### Computed effective electron mass and band gap across crystals that contain scandium

Using SIESTA 5.4.2 and PBEsol, we calculated the effective electron mass and band gap of 13 crystals that contain scandium, and the table that follows lists them for each crystal. The crystal structures used here had been relaxed beforehand with r2SCAN. Whether all of these crystals can be made is not something these calculations reveal, and some exist only on paper.

```
crystal,structure,electron mass (mₑ),band gap (eV)
ScAlO3,R3c,2.741,4.636
LaScSi2O7,C2,2.056,4.522
Sc2SiGeO7,Cm,2.148,4.373
YScO3,Cm,2.190,3.749
Sc3InO6,Pc,0.567,3.706
La2YSc3O9,P3m1,1.905,2.999
ScTaPb2O6,Fm-3m,0.269,2.505
ScInO3,R3m,0.284,2.128
Sc3AlB2N6,Cm,1.576,2.120
Sc2AlIn3N6,Pm,0.395,1.678
Sc2GaIn2N5,R3m,0.346,0.900
Sc4In3N7,C2/m,0.495,0.852
YSc2InN4,Cmmm,0.281,0.688
```

Of all the crystals here, ScAlO3 has the largest band gap (4.636 eV), while YSc2InN4 has the smallest (0.688 eV). There is a general tendency in the table for the effective electron mass to increase as the band gap increases.

Not every pair follows the trend. Compare ScTaPb2O6 and Sc4In3N7: the band gap is 2.505 eV for ScTaPb2O6 and 0.852 eV for Sc4In3N7, while the effective electron mass is 0.269 mₑ and 0.495 mₑ, so here the effective electron mass is smaller for the crystal whose band gap is larger. If we split the table into the 8 crystals that contain oxygen and the remaining ones, the mean band gap is 3.577 eV for the first group and 1.248 eV for the second. Although the band gap of ScInO3 (2.128 eV) is close to that of Sc3AlB2N6 (2.120 eV), the effective electron mass is 0.284 mₑ for ScInO3 and 1.576 mₑ for Sc3AlB2N6.